The table lists the distance to the site's neighbours and change in volume per atom of 12 point defects in crystals that contain tellurium, calculated with PBE+D3(BJ) in GPAW 26.7.0.

```
crystal      crystal structure                                          defect  mean distance to neighbours (Å)  change in volume (%)
BiSbTe2Se                   Pm                                         12.5% P                             2.69                -3.738
Mo2TeSe2S                 P3m1                       P-doped, cell of 24 atoms                             2.45                -2.072
In8Te3Se3S2               P3m1                                        12.5% Si                             2.52                -1.791
W4Te3Se5                  P3m1                      As-doped, cell of 36 atoms                             2.55                -1.135
In4TeSe2S                 P3m1                       P-doped, cell of 32 atoms                             2.54                -0.684
Mo4TeSe5S2                P3m1                                          20% Cl                             2.58                -0.325
GaIn3TeSe3                P3m1                      Al-doped, cell of 32 atoms                             2.54                -0.055
GaInTeSe                  P3m1                      Ge-doped, cell of 32 atoms                             2.72                 0.406
HfTeSe                    P3m1                      Bi-doped, cell of 27 atoms                             2.93                 0.749
WMoTe2S2                  P3m1                                          25% Cl                             2.58                 1.122
GaIn3Te2Se2               P3m1                      Pb-doped, cell of 32 atoms                             2.86                 1.234
Te                      P3_221  3.7% I, +1% biaxial strain in the (0001) plane                             3.22                 3.138
```

The distance to the site's neighbours peaks at 3.22 Å for Te with 3.7% I and bottoms out at 2.45 Å for P-doped Mo2TeSe2S. In most pairs of crystals, the one with the larger distance to the site's neighbours also has the larger change in volume per atom. Compare BiSbTe2Se with 12.5% P with Al-doped GaIn3TeSe3: BiSbTe2Se with 12.5% P has the larger distance to the site's neighbours (2.69 Å versus 2.54 Å) but the smaller change in volume per atom (-3.738 % versus -0.055 %).